Below are the band gaps of 11 crystals that contain scandium. They were calculated, not measured. The method was rSCAN, and the program was GPAW. Each crystal structure was first relaxed with PBE. The present values were calculated afterwards. Mean atomic masses come from the formulas alone. No calculation was needed for them.

```
crystal,structure,mean atomic mass (u),band gap (eV)
LiScF4,R-3m,21.3,6.5
ScAgF4,R-3m,38.1,2.9
ScIn3O6,R3,48.5,2.5
YSc2InN4,I-4m2,43.7,1.2
ScCuF4,R-3m,30.7,1.0
Sc2InN3,I4/mmm,41.1,1.0
ScAuF4,R-3m,53.0,0.9
ScInCu2O4,P-3m1,43.9,0.9
YScAlN3,P3m1,33.8,0.8
ScN,rock salt,29.5,0.4
ScP,rock salt,38.0,0.0
```

Sorted by band gap, the table starts with ScP at 0.0 eV. It ends with LiScF4 at 6.5 eV. No clear tendency links the mean atomic mass to the band gap here. Compare ScAgF4 with ScP. Their mean atomic masses nearly match, 38.1 u against 38.0 u. Their band gaps, 2.9 eV and 0.0 eV, are clearly apart. Down the group, the band gap neither rises nor falls all the way: ScCuF4 1.0 eV, ScAgF4 2.9 eV, ScAuF4 0.9 eV.